## Lattice parameter a and density of crystals of the CsCl type: calculated values

We calculated the lattice parameter a and density of 19 crystals of the CsCl type with PBEsol+D3(BJ)+ATM, using GPAW 26.7.0, and collected the results in the table below. The column for mean atomic mass followed from the composition alone and did not depend on the calculations.

```json
[
  {"crystal": "AlRu", "mean atomic mass (u)": 64.03, "a (Å)": 2.96, "density (g/cm³)": 8.22},
  {"crystal": "TiNi", "mean atomic mass (u)": 53.28, "a (Å)": 2.95, "density (g/cm³)": 6.93},
  {"crystal": "AlIr", "mean atomic mass (u)": 109.60, "a (Å)": 2.97, "density (g/cm³)": 13.89},
  {"crystal": "InRh", "mean atomic mass (u)": 108.86, "a (Å)": 3.17, "density (g/cm³)": 11.39},
  {"crystal": "NbRu", "mean atomic mass (u)": 96.99, "a (Å)": 3.11, "density (g/cm³)": 10.67},
  {"crystal": "TiCo", "mean atomic mass (u)": 53.40, "a (Å)": 2.91, "density (g/cm³)": 7.20},
  {"crystal": "AlRh", "mean atomic mass (u)": 64.95, "a (Å)": 2.96, "density (g/cm³)": 8.33},
  {"crystal": "AlCu", "mean atomic mass (u)": 45.26, "a (Å)": 2.93, "density (g/cm³)": 5.96},
  {"crystal": "RbAu", "mean atomic mass (u)": 141.22, "a (Å)": 3.91, "density (g/cm³)": 7.85},
  {"crystal": "TaRu", "mean atomic mass (u)": 141.01, "a (Å)": 3.12, "density (g/cm³)": 15.40},
  {"crystal": "TlI", "mean atomic mass (u)": 165.64, "a (Å)": 4.05, "density (g/cm³)": 8.26},
  {"crystal": "TiPd", "mean atomic mass (u)": 77.14, "a (Å)": 3.10, "density (g/cm³)": 8.56},
  {"crystal": "TiRh", "mean atomic mass (u)": 75.39, "a (Å)": 3.05, "density (g/cm³)": 8.82},
  {"crystal": "RuSi", "mean atomic mass (u)": 64.58, "a (Å)": 2.90, "density (g/cm³)": 8.83},
  {"crystal": "InPd", "mean atomic mass (u)": 110.62, "a (Å)": 3.21, "density (g/cm³)": 11.06},
  {"crystal": "MnRh", "mean atomic mass (u)": 78.92, "a (Å)": 2.98, "density (g/cm³)": 9.92},
  {"crystal": "TiAu", "mean atomic mass (u)": 122.42, "a (Å)": 3.19, "density (g/cm³)": 12.49},
  {"crystal": "AlAu", "mean atomic mass (u)": 111.98, "a (Å)": 3.15, "density (g/cm³)": 11.88},
  {"crystal": "TiAl", "mean atomic mass (u)": 37.42, "a (Å)": 3.12, "density (g/cm³)": 4.09}
]
```

The mean atomic mass tended to rise with the density. One deviation concerned InRh and TlI. Although InRh had the higher density, with 11.39 g/cm³ against 8.26 g/cm³, its mean atomic mass (108.86 u) was lower than that of TlI (165.64 u).

TlI had heavier atoms than InRh but was nevertheless less dense. The reason was the volume per atom, which was 33.32 Å³ for TlI and 15.87 Å³ for InRh. Density being mean atomic mass over volume per atom, the larger volume outweighed the heavier atoms. NbRu and RbAu formed a further exception: the density of NbRu was higher (10.67 g/cm³ against 7.85 g/cm³), whereas its mean atomic mass was lower (96.99 u against 141.22 u). Despite heavier atoms, RbAu was less dense than NbRu. This was explained by the larger volume per atom of RbAu, 29.88 Å³ compared with 15.10 Å³, as density is mean atomic mass over volume per atom. The crystals AlRu and TlI had nearly the same density (8.22 g/cm³ and 8.26 g/cm³) but clearly different values of mean atomic mass (64.03 u and 165.64 u). The density ranged from 4.09 g/cm³ for TiAl to 15.40 g/cm³ for TaRu.